### Table of calculated minimum direct gap, electron affinity and surface energy: films that contain tin

Below are 14 films that contain tin, each with its minimum direct gap, electron affinity and surface energy as calculated with PBE in VASP.

```
crystal            crystal structure    film  minimum direct gap (eV)  electron affinity (eV)  surface energy (J/m²)
Cs2SnI4Br2(110)                 Imm2   6.9 Å                    0.915                    4.89                   0.04
Rb2SnO2(100)              P2_12_12_1   5.9 Å                    1.900                    0.98                   0.07
PbSnS2(10-10)                   R-3m   4.8 Å                    0.847                    4.08                   0.19
SnPbSe2(100)                  P4/nmm   8.7 Å                    0.895                    3.62                   0.20
Sn2PbS3(10-10)                 P-3m1   7.2 Å                    0.623                    4.35                   0.23
SnS2(110)                      Fd-3m  10.5 Å                    0.891                    5.11                   0.29
GeSn2Te2Se(11-20)               P3m1   6.5 Å                    0.847                    4.15                   0.30
SnPbTeS(11-20)                   R3m   6.6 Å                    0.709                    3.99                   0.33
SnPbO2(110)                     Imma   7.9 Å                    1.850                    3.16                   0.35
GeSn2C(11-20)                    R3m   4.0 Å                    0.589                    4.00                   0.42
Si2GeSnC2(11-20)                P3m1   7.1 Å                    0.147                    4.20                   0.85
HfSnO4(100)                     C2/m  15.8 Å                    1.873                    4.30                   1.15
ZnSnO3(11-20)                    R3c  10.7 Å                    0.845                    6.12                   1.21
Si5SnC6(10-10)                  P31m  14.3 Å                    2.099                    4.11                   2.37
```

- Across these crystals, knowing the electron affinity tells little about the surface energy.
- Of all entries, Si5SnC6(10-10) reaches the highest surface energy (2.37 J/m²), while Cs2SnI4Br2(110) shows the lowest (0.04 J/m²).
- Among the 3 crystals that contain carbon, the mean surface energy is 1.21 J/m², against 0.40 J/m² for all other entries.